**A table of volume per atom, density and formation energy for crystals that contain tungsten**

Below you will find 15 crystals that contain tungsten, together with their volume per atom, density and formation energy. These numbers were calculated using Quantum ESPRESSO and PBE. The mean atomic mass is fixed by the formula alone, so it does not depend on the calculations.

| crystal | structure | volume per atom (Å³) | density (g/cm³) | formation energy (eV/atom) | mean atomic mass (u) |
|---|---|---|---|---|---|
| Ti2Cu3IrW2 | I4mm | 14.5 | 12.1 | -0.03 | 106 |
| KWN2F | P4/mmm | 13.5 | 6.6 | -0.78 | 54 |
| Ti2CoCu3W2 | I4mm | 13.9 | 10.6 | 0.06 | 89 |
| SrCaWMoO8 | I-4 | 14.3 | 5.2 | -2.60 | 45 |
| NbW2Mo | Imm2 | 16.4 | 14.1 | -0.06 | 139 |
| Sr2WO5 | Pnma | 14.1 | 6.5 | -2.70 | 55 |
| WSiGe | I4mm | 14.6 | 10.8 | -0.10 | 95 |
| TaW5N6 | P3m1 | 12.1 | 13.6 | -0.17 | 99 |
| Au3W | Fm-3m | 17.3 | 18.6 | 0.53 | 194 |
| Ti3WSi4 | Pm | 14.6 | 6.2 | -0.58 | 55 |
| TaW2Mo2 | I4/mmm | 16.3 | 15.1 | -0.08 | 148 |
| TaWC2 | P4/mmm | 10.8 | 14.9 | -0.21 | 97 |
| WMoO5 | Amm2 | 13.5 | 6.3 | -1.99 | 51 |
| TaWSi4 | Cmmm | 14.2 | 9.3 | -0.37 | 80 |
| TaW6 | Fmmm | 16.4 | 18.6 | -0.03 | 183 |

- As a rule, crystals with a higher formation energy also have a higher mean atomic mass, though there are exceptions.
- Compare Ti2CoCu3W2 with TaW2Mo2. Although Ti2CoCu3W2 has the higher formation energy of the two (0.06 eV/atom and -0.08 eV/atom), its mean atomic mass of 89 u is lower than the 148 u of TaW2Mo2.
- We see this again for WMoO5 and Sr2WO5. Here WMoO5 has the higher formation energy, -1.99 eV/atom compared with -2.70 eV/atom for Sr2WO5. Even so, its mean atomic mass is lower, at 51 u as opposed to 55 u.
- Averaged over the 3 crystals that contain oxygen, the formation energy is -2.43 eV/atom, compared with -0.15 eV/atom for the remaining crystals.
- The formation energy ranges from -2.70 eV/atom for Sr2WO5 up to 0.53 eV/atom for Au3W.